# Calculated mean nearest-neighbour distance and density for a set of crystals of space group Pm

Here we give the mean nearest-neighbour distance and density for 11 crystals of space group Pm. These are calculated values, obtained with r2SCAN in the unnamed plane-wave code. Mean atomic masses were not computed in this study but derived from the formulas.

| crystal | mean atomic mass (u) | mean nearest-neighbour distance (Å) | density (g/cm³) |
|---|---|---|---|
| KNaH2Se2 | 37.01 | 1.944 | 2.68 |
| Ni7PdSi4Ge4 | 57.51 | 2.315 | 7.36 |
| ZrTiV2Co4Si4 | 49.09 | 2.353 | 6.40 |
| PdIr3Si3Ge | 105.00 | 2.412 | 11.86 |
| Ni2CuAg3Sn2 | 92.75 | 2.677 | 9.78 |
| Ni3PtSiGe3 | 77.14 | 2.354 | 9.30 |
| CoNi3Si2Ge2 | 54.56 | 2.290 | 7.27 |
| AlGaBN3 | 24.92 | 1.721 | 4.55 |
| PdRu3Si2Ge2 | 76.38 | 2.441 | 8.84 |
| SiGeSn2O8 | 38.84 | 1.893 | 6.29 |
| KNaH2SeS | 29.19 | 1.894 | 2.16 |

Crystals with a higher mean atomic mass tend to have a higher density as well, though not without exceptions. Compare KNaH2Se2 and AlGaBN3. The mean atomic mass of KNaH2Se2 (37.01 u) is higher than that of AlGaBN3 (24.92 u), but the density of KNaH2Se2 (2.68 g/cm³) is lower than that of AlGaBN3 (4.55 g/cm³). KNaH2Se2 is less dense than AlGaBN3 even though its atoms are heavier. The reason is the volume per atom: 22.903 Å³ for KNaH2Se2 against 9.088 Å³ for AlGaBN3.